Results for crystals that contain bromine: minimum direct gaps

Using PBE in PySCF, we computed the minimum direct gaps of 10 crystals that contain bromine. The table summarizes these results. Before computing these properties, we relaxed each structure with PBEsol. The calculations do not produce the mean atomic mass. We obtain it from the formula of each crystal.

| crystal | minimum direct gap (eV) | mean atomic mass (u) |
|---|---|---|
| CsGeBrCl2 (P4/mmm) | 0.359 | 71.27 |
| CsPbBrCl2 (P4/mmm) | 1.443 | 98.18 |
| K2BrCl (R-3m) | 4.696 | 48.39 |
| CsBr (CsCl type) | 4.693 | 106.41 |
| Cs2BrCl (R-3m) | 4.710 | 95.29 |
| CsSnBrCl2 (P4/mmm) | 0.259 | 80.48 |
| CsPbBr3 (I4/mcm) | 1.597 | 115.96 |
| TlBr (CsCl type) | 1.711 | 142.14 |
| RbIBr2 (P4/mmm) | 1.271 | 93.04 |
| RbBr2Cl (P4/mmm) | 1.552 | 70.18 |

Knowing the mean atomic mass of a crystal here does not indicate its minimum direct gap in any clear way.